What follows is a table of elastic constant C13, Young's modulus and basal-plane phonon-limited hole mobility at 300 K for 7 crystals that contain magnesium, computed with Quantum ESPRESSO 7.5 at the PBEsol level. For the mobility, the bands were fitted to HSE06 in VASP, and the electron–phonon couplings come from a GGA in Quantum ESPRESSO.

| crystal | structure | C13 (GPa) | Young's modulus (GPa) | basal-plane phonon-limited hole mobility at 300 K (cm²/(V s)) |
|---|---|---|---|---|
| MgB2C2 | P-3m1 | 100.54 | 434.47 | 41 |
| MgZnSe2 | P3m1 | 37.25 | 51.11 | 42 |
| MgGeN2 | R-3m | 54.00 | 363.76 | 99 |
| MgBeSe2 | P3m1 | 36.09 | 61.19 | 59 |
| MgAl2C2 | P-3m1 | 48.40 | 231.87 | 21 |
| MgZnTe2 | P-4m2 | 36.10 | 42.96 | 68 |
| Mg2TeS | P-4m2 | 39.72 | 38.27 | 54 |

- Which crystal has the highest Young's modulus? It is MgB2C2, at 434.47 GPa. The lowest belongs to Mg2TeS, at 38.27 GPa.
- A rough rule holds in this set. A higher Young's modulus tends to come with a higher elastic constant C13. Treat it as a tendency only.
- Not every pair follows the trend. For MgBeSe2 the Young's modulus is 61.19 GPa and the elastic constant C13 is 36.09 GPa. For Mg2TeS they are 38.27 GPa and 39.72 GPa. So MgBeSe2 has the higher Young's modulus, but its elastic constant C13 is lower.